**Table: minimum direct gaps of crystals that contain germanium**

This table holds the calculated minimum direct gaps of 8 crystals that contain germanium. The calculations were done in SIESTA 5.4.2 at the vdW-DF level. Before these calculations, all structures were relaxed with rev-vdW-DF2. No calculation is involved in the mean atomic mass. It is fixed by the formula.

| crystal | minimum direct gap (eV) | mean atomic mass (u) |
|---|---|---|
| Ge2SeS (Pmc2_1) | 1.2 | 64.07 |
| GeF2 (Pnma) | 4.5 | 36.88 |
| Mg3GeO4 (Cm) | 2.6 | 26.19 |
| GeSn3O4 (Cm) | 1.8 | 61.59 |
| Sc2Ge2Te5 (P-3m1) | 0.7 | 97.02 |
| Zn3GeO4 (R3m) | 0.8 | 41.60 |
| GeBiSbTe4 (R3m) | 0.3 | 130.54 |
| Ge3SnTe4 (Pm) | 0.5 | 105.88 |

Crystals with a higher mean atomic mass mostly have a smaller minimum direct gap. Ge2SeS and Zn3GeO4 go against this tendency. With a mean atomic mass of 64.07 u, Ge2SeS is above Zn3GeO4 (41.60 u), while the minimum direct gap of Ge2SeS, 1.2 eV, is larger than that of Zn3GeO4, 0.8 eV. Looking at the minimum direct gap column, the values range from 0.3 eV for GeBiSbTe4 up to 4.5 eV for GeF2.